Change in volume per atom, density of states near the Fermi level, substitution energy and distance to the site's neighbours of point defects in crystals that contain selenium

The table lists the change in volume per atom, density of states near the Fermi level, substitution energy and distance to the site's neighbours of 7 point defects in crystals that contain selenium. The values were calculated with PBEsol in the unnamed code.

```
crystal      crystal structure                      defect  change in volume (%)  DOS within 0.4 eV of the Fermi level (states/eV per atom)  substitution energy (eV)  mean distance to neighbours (Å)
MgCu3Se2S2                P3m1  Ga-doped, cell of 32 atoms                -0.783                                                      0.550                      0.35                           2.2920
Cd2SnSeS2                 I4mm  Al-doped, cell of 30 atoms                -1.589                                                      0.089                     -1.18                           2.5047
PdSe2                     Pa-3  Pb-doped, cell of 24 atoms                 5.996                                                      0.549                      0.89                           2.9354
TiSe                 NiAs type  Hf-doped, cell of 36 atoms                 0.846                                                      0.596                      0.19                           2.6252
In2Ni3Se2                 R-3m   N-doped, cell of 28 atoms                -2.479                                                      0.485                      1.50                           1.8463
Cu3BiSe4                 I-42m  Sn-doped, cell of 32 atoms                -1.010                                                      0.519                     -0.83                           2.6032
K2Ag8Te3Se3               Pmm2  La-doped, cell of 32 atoms                -2.601                                                      0.223                     -1.94                           3.8247
```

Among these crystals, the change in volume per atom is largest for Pb-doped PdSe2 and smallest for La-doped K2Ag8Te3Se3. The values are 5.996 % and -2.601 %. The table shows a tendency. The higher the density of states near the Fermi level, the larger the change in volume per atom, in most cases.

Compare Ga-doped MgCu3Se2S2 and Pb-doped PdSe2. The density of states near the Fermi level is 0.550 states/eV per atom for Ga-doped MgCu3Se2S2 and 0.549 states/eV per atom for Pb-doped PdSe2. The change in volume per atom is -0.783 % for Ga-doped MgCu3Se2S2 and 5.996 % for Pb-doped PdSe2. So Ga-doped MgCu3Se2S2 has the higher density of states near the Fermi level but the smaller change in volume per atom. A similar density of states near the Fermi level does not mean a similar change in volume per atom. Ga-doped MgCu3Se2S2 and Pb-doped PdSe2 have a density of states near the Fermi level of 0.550 states/eV per atom and 0.549 states/eV per atom, but a change in volume per atom of -0.783 % and 5.996 %. The defects are neutral. Their energies are for atoms exchanged with the pure elements.